Below are the mean nearest-neighbour distance and net spin moment per atom of 7 films with (111) faces. All values come from PBEsol calculations run in VASP.

| crystal | crystal structure | film | mean nearest-neighbour distance (Å) | net moment per atom (μB) |
|---|---|---|---|---|
| Fe3Ni(111) | – | 8 Å, Fe at the surface | 2.46 | 2.01 |
| CoCu(111) | – | 8 Å, Co at the surface | 2.49 | 0.79 |
| MgZr6Ti(111) | – | 10 Å, Ti at the surface | 2.95 | 0.05 |
| Cs2IrCl6(111) | Fm-3m | 11.7 Å | 2.59 | 0.11 |
| Co3Pt(111) | Cu3Au type | 4.2 Å | 2.42 | 1.42 |
| EuF2(111) | fluorite | 13.3 Å | 2.46 | 2.33 |
| Co(111) | – | 8 Å, Co at the surface | 2.39 | 1.64 |

Where the net spin moment per atom is larger, the mean nearest-neighbour distance is mostly smaller. Compare EuF2(111) and Co(111): the net spin moment per atom is 2.33 μB for EuF2(111) and 1.64 μB for Co(111), while the mean nearest-neighbour distance is 2.46 Å and 2.39 Å. So the crystal with the larger net spin moment per atom here has the larger mean nearest-neighbour distance. Of all entries, MgZr6Ti(111) has the largest mean nearest-neighbour distance (2.95 Å) and Co(111) the smallest (2.39 Å).